## Calculated mean nearest-neighbour distance and density for crystals that contain tellurium

16 crystals that contain tellurium. Columns: mean nearest-neighbour distance and density. Values calculated with PBE+D3(BJ), run in VASP.

| crystal | mean nearest-neighbour distance (Å) | density (g/cm³) |
|---|---|---|
| W4Te3Se5 (P3m1) | 2.5876 | 9.8 |
| W3SnTe5Se3 (Pm) | 2.6868 | 8.9 |
| Nb2Re2TeSe7 (Pm) | 2.5605 | 8.3 |
| ZrTaTe4 (P2/m) | 2.8171 | 8.1 |
| PbBi6Te10 (R-3m) | 3.1151 | 7.9 |
| Hf3SnTe8 (P-3m1) | 2.8906 | 7.9 |
| MoTeSe (Pnma) | 2.6230 | 7.7 |
| LaBiTe2O (P4/nmm) | 2.7303 | 7.2 |
| GaAuTeS (R3m) | 2.4066 | 7.0 |
| YBiTe3 (R3m) | 3.0361 | 6.8 |
| BiSb5Te6Se3 (Cm) | 2.9879 | 6.7 |
| Sb8TeSe3 (P3m1) | 2.9097 | 6.6 |
| In4Te3S3 (R3m) | 2.7929 | 6.0 |
| ZnSnTe2 (P-6m2) | 2.7625 | 5.3 |
| Sn4TeSeS6 (R3m) | 2.6250 | 4.9 |
| Al8Te2Se3S3 (P3m1) | 2.4550 | 3.4 |

No clear relation between density and mean nearest-neighbour distance in this table. The highest density belongs to W4Te3Se5 (9.8 g/cm³) and the lowest to Al8Te2Se3S3 (3.4 g/cm³). Averaged over the 4 crystals that contain sulfur, the density is 5.3 g/cm³. Over the rest it is 7.6 g/cm³.